Crystals that contain silver: minimum direct gaps

What follows is a table of 10 crystals that contain silver. The minimum direct gaps in it were calculated at the G0W0@PBE level with VASP. Before these calculations, the structures had been relaxed with a different method, PBE. Keep in mind that the mean atomic mass comes from the formula, not from the calculations.

\begin{tabular}{lrrr}
\hline
crystal & structure & mean atomic mass (u) & minimum direct gap (eV) \\
\hline
CuAgCl2 & P3m1 & 60.6 & 1.141 \\
Li7Ag2N3 & R-3m & 25.5 & 1.516 \\
AgI & zinc blende & 117.4 & 2.335 \\
LaAgSO & P4/nmm & 73.7 & 2.106 \\
AgI & rock salt & 117.4 & 3.265 \\
InAgO2 & P6\_3/mmc & 63.7 & 1.958 \\
AgBiSe2 & P3m1 & 118.7 & 1.624 \\
LiAgBrCl & P3m1 & 57.5 & 3.922 \\
Cu3AgSO & R3m & 57.8 & 1.788 \\
YAgSe2 & P3m1 & 88.7 & 1.651 \\
\hline
\end{tabular}

There is no clear trend linking minimum direct gap and mean atomic mass among the entries here. In this set, LiAgBrCl has the largest minimum direct gap, 3.922 eV, and CuAgCl2 the smallest, 1.141 eV.